# Calculated values: Fermi velocity and density of crystals that contain titanium

Calculations with PBE, performed in VASP, provide the Fermi velocity and density of the 8 crystals that contain titanium shown below.

| crystal | structure | mean Fermi velocity (×10⁵ m/s) | density (g/cm³) |
|---|---|---|---|
| Ti3Zn | Pmm2 | 1.432 | 5.259 |
| TiAlCo | P3m1 | 1.432 | 5.157 |
| TiNbCo2 | Pmm2 | 2.533 | 7.827 |
| TiAl2Ag | R3m | 2.900 | 5.181 |
| LaTiPt2 | Heusler | 2.999 | 11.627 |
| TiAlNi2 | Heusler | 3.025 | 6.231 |
| Ti2AlGa | Pmmm | 3.263 | 5.008 |
| TiNbN2 | R3m | 3.893 | 5.424 |

For the crystals listed, the Fermi velocity varies without any clear dependence on the density.